Distance to the site's neighbours, maximum gap near the Fermi level and change in volume per atom of point defects in crystals that contain arsenic

We ran PBE calculations in VASP for 10 point defects in crystals that contain arsenic. The table gives the resulting distance to the site's neighbours, maximum gap near the Fermi level and change in volume per atom for each of them.

```
crystal,crystal structure,defect,mean distance to neighbours (Å),max. gap near the Fermi level (eV),change in volume (%)
Sb2AsPO10,C2,"Mo-doped, cell of 28 atoms",1.972,2.04,1.05
Al5GaAsP5,Cm,10% S,2.448,1.47,-0.64
Al3Ga3AsP5,Cm,"Sn-doped, cell of 24 atoms",2.578,1.22,2.48
B2SbAs,P-4m2,10% Ge,2.138,0.82,-0.04
Li4Zn4AsP3,P-43m,"Sn-doped, cell of 48 atoms",2.631,0.71,1.42
GaAlAs2,Cm,"Mg-doped, cell of 24 atoms",2.570,0.65,1.25
Ga3AlAs4,Pm,8.33% Zn,2.470,0.48,-0.25
Al3In3As5P,P3m1,"Zn-doped, cell of 36 atoms",2.508,0.39,-0.27
Ga5As3P2,R3m,"Si-doped, cell of 30 atoms",2.395,0.37,-0.42
Ga4As3P,P-43m,"Ge-doped, cell of 32 atoms",2.511,0.25,1.14
```

- Crystals with a larger change in volume per atom mostly have a larger distance to the site's neighbours as well.
- This does not hold for Mo-doped Sb2AsPO10 and Al5GaAsP5 with 10% S. The change in volume per atom of Mo-doped Sb2AsPO10 is larger (1.05 % against -0.64 %), but its distance to the site's neighbours of 1.972 Å is smaller than the 2.448 Å of Al5GaAsP5 with 10% S.
- The largest distance to the site's neighbours in the table belongs to Sn-doped Li4Zn4AsP3, with 2.631 Å, and the smallest to Mo-doped Sb2AsPO10, with 1.972 Å.
- The 5 crystals that contain aluminium have a mean distance to the site's neighbours of 2.515 Å, while the others average 2.329 Å.